## Point defects in crystals that contain selenium: maximum gap near the Fermi level, distance to the site's neighbours and change in volume per atom

Listed in this table are 13 point defects in crystals that contain selenium, together with their maximum gap near the Fermi level, distance to the site's neighbours and change in volume per atom. All values were calculated with PBEsol using the unnamed plane-wave code.

```
crystal,crystal structure,defect,max. gap near the Fermi level (eV),mean distance to neighbours (Å),change in volume (%)
Pb5Te2Se2S,R3m,"Sb-doped, cell of 30 atoms",0.260,3.104,-0.8
Pb5Te3Se2,R-3m,"In-doped, cell of 30 atoms",0.240,2.998,-1.0
Zn5TeSe4,I-4m2,10% Sb,0.435,2.896,4.2
BaScCuSe3,Cmcm,16.7% Pb,0.615,2.775,3.6
ZnCd4Te4Se,I-4m2,"Ga-doped, cell of 50 atoms",0.472,2.712,0.0
PbSe,rock salt,"Ru-doped, cell of 54 atoms",0.225,2.557,-2.1
BiSeO,I4/mmm,"F-doped, cell of 30 atoms",0.237,2.501,0.4
CdSe,wurtzite,4.17% Zn,0.556,2.466,-1.0
MgZn4Te2Se3,Cm,11.1% As,1.170,2.391,-0.2
Ga2SeS2,I4_1md,"Al-doped, cell of 30 atoms",2.345,2.310,-0.1
Bi2SeO2,I4/mmm,"As-doped, cell of 45 atoms",0.565,1.967,-0.7
La2SeO2,P-3m1,"Ti-doped, cell of 30 atoms",1.929,1.938,-2.2
BaSc2Se4O12,P-1,"Ga-doped, cell of 38 atoms",4.010,1.770,1.0
```

In general, a larger maximum gap near the Fermi level is accompanied by a smaller distance to the site's neighbours, though the relation is not strict. Compare Sb-doped Pb5Te2Se2S and Ru-doped PbSe: the maximum gap near the Fermi level is larger for Sb-doped Pb5Te2Se2S (0.260 eV against 0.225 eV), whereas the distance to the site's neighbours of Sb-doped Pb5Te2Se2S is larger (3.104 Å against 2.557 Å). This does not follow the tendency. Another departure concerns Zn5TeSe4 with 10% Sb and F-doped BiSeO. Although Zn5TeSe4 with 10% Sb possesses the larger maximum gap near the Fermi level of the two, 0.435 eV as opposed to 0.237 eV, its distance to the site's neighbours of 2.896 Å is larger than that of F-doped BiSeO, which is 2.501 Å. Averaged over the 3 crystals that contain lead, the maximum gap near the Fermi level amounts to 0.242 eV. For the others, the average is 1.233 eV. At the upper end of the range in maximum gap near the Fermi level stands Ga-doped BaSc2Se4O12, with 4.010 eV. At the lower end stands Ru-doped PbSe, with 0.225 eV.